**Tabulated effective electron mass and mean nearest-neighbour distance for crystals of three elements**

In the table that follows, 9 crystals of three elements are listed together with their effective electron mass and mean nearest-neighbour distance, as calculated with revPBE in VASP. The column of mean atomic masses is derived from the formulae and does not depend on the calculations.

| crystal | structure | electron mass (mₑ) | mean atomic mass (u) | mean nearest-neighbour distance (Å) |
|---|---|---|---|---|
| AlB2N3 | I-4m2 | 0.436 | 15.10 | 1.6614 |
| VAlC2 | R3m | 0.674 | 25.49 | 1.9154 |
| Li4BrCl3 | Cmmm | 0.451 | 26.75 | 2.6477 |
| ScGaO3 | R32 | 0.421 | 32.54 | 2.0268 |
| Zr3Si3N8 | R-3m | 0.521 | 33.57 | 1.9929 |
| InBN2 | P3m1 | 0.150 | 38.41 | 1.7224 |
| Zn5HgS6 | P3m1 | 0.150 | 59.99 | 2.3920 |
| Al2SbAs | P-4m2 | 0.105 | 62.66 | 2.5743 |
| MgCd3Se4 | Amm2 | 0.099 | 84.68 | 2.6676 |

At one end of the range lies VAlC2, with an effective electron mass of 0.674 mₑ, and at the other end lies MgCd3Se4, with an effective electron mass of 0.099 mₑ. A tendency is seen for the mean atomic mass to decrease as the effective electron mass increases: crystals with a larger effective electron mass mostly show a lower mean atomic mass. The tendency does not hold for Zr3Si3N8 and AlB2N3. Here Zr3Si3N8 has the larger effective electron mass (0.521 mₑ, against 0.436 mₑ for AlB2N3), but its mean atomic mass, 33.57 u, is higher than the 15.10 u found for AlB2N3.